Results for crystals of space group P-3m1: Fermi velocity and density of states near the Fermi level

Using FLEUR MaX-R8.1 with PBEsol+SOC, we computed the Fermi velocity and density of states near the Fermi level of 7 crystals of space group P-3m1. The table gives the values. Before these calculations, all structures had already been relaxed with PBEsol. The column for mean atomic mass came from the formula alone, not from the calculations.

| crystal | mean atomic mass (u) | mean Fermi velocity (×10⁵ m/s) | DOS within 0.2 eV of the Fermi level (states/eV per atom) |
|---|---|---|---|
| CdAg2Au | 131 | 11.21 | 0.29 |
| Ag2AuSn | 133 | 10.97 | 0.30 |
| InAg2Au | 132 | 10.06 | 0.30 |
| Ag2AuSb | 134 | 9.67 | 0.33 |
| TaVC2 | 64 | 3.35 | 0.56 |
| VWC2 | 65 | 3.32 | 0.65 |
| VMoC2 | 43 | 3.11 | 0.72 |

As a tendency, a higher Fermi velocity went with a lower density of states near the Fermi level in this table. Taking only the 3 crystals that contain vanadium gave a mean Fermi velocity of 3.26 ×10⁵ m/s. The other crystals averaged 10.48 ×10⁵ m/s.